Table: effective hole mass and minimum direct gap of crystals that contain antimony

Using FLEUR MaX-R8.1 at the LDA level, we calculated the effective hole mass and minimum direct gap of 16 crystals that contain antimony. The values are listed below. Each crystal structure was first relaxed with PBEsol, and the calculations were then performed on the relaxed structures. The mean atomic mass is determined by the formula and does not depend on the calculations.

| crystal | structure | hole mass (mₑ) | mean atomic mass (u) | minimum direct gap (eV) |
|---|---|---|---|---|
| Na3Sb | Fm-3m | 0.1 | 47.7 | 0.37 |
| Li2TaSbO6 | R-3 | 2.1 | 41.3 | 3.40 |
| LiBeSb | P4/nmm | 0.2 | 45.9 | 0.87 |
| ZrCoSb | half-Heusler | 1.2 | 90.6 | 1.77 |
| Al6Sb3As2P | P3m1 | 0.2 | 59.0 | 0.38 |
| TaFeSb | half-Heusler | 0.9 | 119.5 | 1.52 |
| TaSbN2O | Fmmm | 0.1 | 69.3 | 0.35 |
| CaSb2O6 | P-31m | 3.1 | 42.2 | 3.04 |
| Li3Sb | Fm-3m | 0.3 | 35.6 | 2.43 |
| OsSb2 | Pnnm | 0.4 | 144.6 | 0.76 |
| Al3SbAs2 | P3m1 | 0.2 | 58.8 | 0.55 |
| SrSb2O6 | P-31m | 3.6 | 47.5 | 3.18 |
| Al2InSb3 | P3m1 | 0.1 | 89.0 | 0.51 |
| NaLaMg4Sb4 | P2/m | 0.2 | 74.6 | 0.53 |
| Na2BiSbO6 | R3 | 4.3 | 47.3 | 0.73 |
| Ca3SbN | Pm-3m | 0.1 | 51.2 | 0.32 |

The 5 crystals that contain oxygen have a mean effective hole mass of 2.6 mₑ, compared with 0.4 mₑ for the others. As the effective hole mass becomes larger, the minimum direct gap mostly becomes larger too, with some exceptions. Compare Na2BiSbO6 with Li3Sb: Na2BiSbO6 has the larger effective hole mass (4.3 mₑ against 0.3 mₑ) but the smaller minimum direct gap (0.73 eV against 2.43 eV).